This table gives band gap and density for 7 crystals of space group Cmc2_1. The values are not measured. They were calculated with PBE, using Quantum ESPRESSO.

```
crystal    band gap (eV)  density (g/cm³)
SiAs2O5             3.07              3.8
Sc2ZrSiO7           2.31              4.2
Ti2N2O              2.11              2.8
GaIn2P3             0.81              4.5
Cs2Se3              0.77              4.1
Ge2As2O             0.74              4.5
MoP2                0.00              5.9
```

As a rule of thumb for this table, the larger the band gap, the lower the density. Not every pair of crystals follows it. Compare SiAs2O5 and Ti2N2O. SiAs2O5 has the larger band gap, 3.07 eV against 2.11 eV. Its density, however, is higher: 3.8 g/cm³ against 2.8 g/cm³. The 4 crystals that contain oxygen have a mean density of 3.8 g/cm³. The mean for the other crystals is 4.8 g/cm³.